Values of defect formation energy and maximum shift of a host atom for hydrogen interstitials

Below are 8 hydrogen interstitials with their defect formation energy and maximum shift of a host atom. All values were calculated with PET-OMAD-S using UPET.

```
crystal	crystal structure	defect	defect formation energy (eV)	max. shift of a host atom (Å)
Al5GaAs6	Pmm2	H interstitial, cell of 25 atoms	1.2	0.5
Ga2HgS4	I-4	H interstitial, cell of 36 atoms	0.4	0.4
SnSb	rock salt	H interstitial, cell of 33 atoms	0.8	0.3
Y2Sc2InN5	C2/m	H interstitial, cell of 31 atoms	0.5	0.2
LaCu2Ge2	I4/mmm	H interstitial, cell of 26 atoms	0.3	0.2
Al3Rh2Ru	P4/mmm	H interstitial, cell of 25 atoms	0.4	0.1
HfWCN	P3m1	H interstitial, cell of 37 atoms	0.0	0.1
Ti5Ge3	P6_3/mcm	H interstitial, cell of 33 atoms	-0.8	0.0
```

In most cases, the crystals with a higher defect formation energy also show a larger maximum shift of a host atom. Compare the H interstitial in Y2Sc2InN5 with the H interstitial in Ga2HgS4. Although the defect formation energy of the H interstitial in Y2Sc2InN5 is higher (0.5 eV against 0.4 eV), its maximum shift of a host atom is smaller, at 0.2 Å against 0.4 Å. The highest defect formation energy in the table belongs to the H interstitial in Al5GaAs6, at 1.2 eV, and the lowest defect formation energy belongs to the H interstitial in Ti5Ge3, at -0.8 eV.